### Calculated mean nearest-neighbour distance and energy above the bulk of single layers

Using MACE at the MACE-MPA-0+D3(BJ) level, the mean nearest-neighbour distance and energy above the bulk were worked out for 6 single layers, as the table shows.

| crystal | mean nearest-neighbour distance (Å) | energy above the bulk (J/m²) |
|---|---|---|
| SiGe5P6 | 2.34 | 0.6 |
| WS2 | 2.41 | 0.5 |
| ZrSn2S6 | 2.58 | 0.4 |
| InAgI4 | 2.94 | 0.2 |
| MgI2 | 2.93 | 0.2 |
| CaMg2I6 | 2.95 | 0.2 |

Broadly, the crystals with the higher energies above the bulk were those with the smaller mean nearest-neighbour distances. Among these crystals, CaMg2I6 had the largest mean nearest-neighbour distance, at 2.95 Å, and SiGe5P6 the smallest, at 2.34 Å.